Mean nearest-neighbour distance and density of crystals of space group Pnnm

The following table collects mean nearest-neighbour distance and density for 18 crystals of space group Pnnm. These are calculated values, obtained with PBE using VASP. We should keep in mind that the mean atomic mass is taken from the formula. It is not a calculated result.

| crystal | mean nearest-neighbour distance (Å) | mean atomic mass (u) | density (g/cm³) |
|---|---|---|---|
| NiPb2 | 2.6425 | 157.70 | 10.7 |
| MnS2 | 2.2474 | 39.69 | 4.6 |
| Nb2CN | 2.2097 | 52.96 | 8.0 |
| NiAg3 | 2.7419 | 95.58 | 9.9 |
| CuPdSn2 | 2.7053 | 101.85 | 8.4 |
| CuAgSn2 | 2.7260 | 102.21 | 7.8 |
| VSe2 | 2.4854 | 69.63 | 5.9 |
| NiCuSn2 | 2.6095 | 89.91 | 8.2 |
| PtGe2 | 2.5346 | 113.45 | 10.3 |
| RuP2 | 2.2847 | 54.34 | 6.1 |
| La4N2O3 | 2.4094 | 70.18 | 6.6 |
| In2B | 2.4453 | 80.15 | 6.8 |
| CuS2 | 2.1756 | 42.56 | 4.2 |
| AuSe2 | 2.4601 | 118.30 | 7.2 |
| FeS2 | 2.2278 | 39.99 | 4.9 |
| NiPtSn2 | 2.6552 | 122.80 | 10.5 |
| LiO2 | 1.5847 | 12.98 | 2.4 |
| FeP2 | 2.2413 | 39.26 | 5.1 |

There is a tendency in the table for the mean atomic mass to be higher where the density is higher. The tendency is not without exceptions. Compare NiAg3 with AuSe2: the density of NiAg3, 9.9 g/cm³, is higher than the 7.2 g/cm³ of AuSe2, and yet the mean atomic mass of NiAg3, 95.58 u, is lower than that of AuSe2, 118.30 u.

AuSe2 has heavier atoms than NiAg3, yet it is less dense. This follows from the room its atoms occupy, 27.16 Å³ per atom against 16.06 Å³, since density is the mean atomic mass divided by the volume per atom. Of all the crystals listed, NiPb2 has the highest density, at 10.7 g/cm³. The lowest density belongs to LiO2, at 2.4 g/cm³.